### Crystals of four elements and their calculated band gap, effective hole mass and effective electron mass

Calculations with WC, carried out in SIESTA 5.4.2, provide the band gap, effective hole mass and effective electron mass of the 9 crystals of four elements listed in the table below. Prior to these calculations, the crystal structures were relaxed with PBE. The column for the mean atomic mass is derived from the formula of each crystal rather than from the calculations.

\begin{tabular}{lrrrrr}
\hline
crystal & structure & band gap (eV) & mean atomic mass (u) & hole mass (mₑ) & electron mass (mₑ) \\
\hline
LaY2Al3O9 & P-3m1 & 2.95 & 36.1 & 0.80 & 0.49 \\
Li2TaNbO6 & R-3 & 2.66 & 38.4 & 1.80 & 0.60 \\
Cs2ScCuI6 & Fm-3m & 1.61 & 113.6 & 0.64 & 0.49 \\
Si2GeSnO8 & Amm2 & 1.56 & 31.3 & 1.47 & 0.29 \\
ZrSi2GeO8 & I-4m2 & 1.03 & 29.0 & 1.94 & 0.36 \\
ScGaInN3 & Imm2 & 0.98 & 45.3 & 0.47 & 0.13 \\
Rb3KPd6Te8 & C2 & 0.45 & 108.6 & 0.75 & 0.57 \\
RbKPd3Te4 & Fdd2 & 0.41 & 106.0 & 0.74 & 0.51 \\
RbK3Pd6Te8 & C2 & 0.36 & 103.4 & 0.72 & 0.46 \\
\hline
\end{tabular}

- Among these crystals, the effective hole mass is largest for ZrSi2GeO8 (1.94 mₑ) and smallest for ScGaInN3 (0.47 mₑ).
- The mean atomic mass and the effective hole mass tend to move in opposite directions: crystals with a higher mean atomic mass mostly show a smaller effective hole mass.
- Rb3KPd6Te8 departs from this tendency: its mean atomic mass is higher than that of ScGaInN3 (108.6 u against 45.3 u), yet its effective hole mass is larger (0.75 mₑ against 0.47 mₑ).

The band gaps reported here were obtained with WC, which usually underestimates them relative to measurement.